For 6 crystals of space group R32, the lattice parameter a and density listed here come from calculations with PBEsol+U, carried out in VASP 6.6.1. Unlike the other columns, the mean atomic mass needs no calculation of this kind, since it comes straight from the formula.

| crystal | a (Å) | mean atomic mass (u) | density (g/cm³) |
|---|---|---|---|
| AlFeO3 | 4.9044 | 26.16 | 4.705 |
| BaTiAl2O6 | 5.2837 | 33.52 | 5.221 |
| BaHfAl2O6 | 5.3249 | 46.58 | 7.235 |
| BaZrAl2O6 | 5.3338 | 37.85 | 5.854 |
| VAlS3 | 6.0831 | 34.82 | 3.323 |
| VAlSe3 | 6.4413 | 62.97 | 5.105 |

At one end of the range stands VAlSe3, whose lattice parameter a of 6.4413 Å is the largest here. At the other end is AlFeO3, with 4.9044 Å. As a rule, crystals with a larger lattice parameter a here also have a higher mean atomic mass, though the pattern is not without exceptions. VAlS3 and BaHfAl2O6 go against the tendency: VAlS3 has the larger lattice parameter a of the two (6.0831 Å against 5.3249 Å), while its mean atomic mass is lower (34.82 u against 46.58 u).

Calculations of this kind cannot tell whether all of these crystals can actually be made, and some of them exist only on paper.